### The band gaps of crystals of space group I-43d

With PBE in Quantum ESPRESSO, the band gaps were calculated for 6 crystals of space group I-43d. The results are listed in the table. For the structures, an earlier relaxation with PBEsol was used. Unlike the other columns, the mean atomic mass is taken from the formula. No calculation is needed for it.

```
crystal,band gap (eV),mean atomic mass (u)
Sn3N4,0.366,58.88
Hf3N4,1.170,84.50
Si3N4,4.108,20.04
Zr3N4,0.821,47.10
Ge3As4,0.000,73.94
Ge3N4,1.934,39.13
```

Of all entries, the band gap of Si3N4 is largest (4.108 eV). That of Ge3As4 is smallest (0.000 eV). A tendency is seen between mean atomic mass and band gap. Where the mean atomic mass is higher, the band gap is mostly smaller. One exception is Hf3N4 compared with Sn3N4: Hf3N4 has the higher mean atomic mass of the two (84.50 u against 58.88 u), yet its band gap is larger (1.170 eV against 0.366 eV). Consider Si3N4 4.108 eV, Ge3N4 1.934 eV, Sn3N4 0.366 eV. One element is replaced by the next one down its group. The band gap falls every time.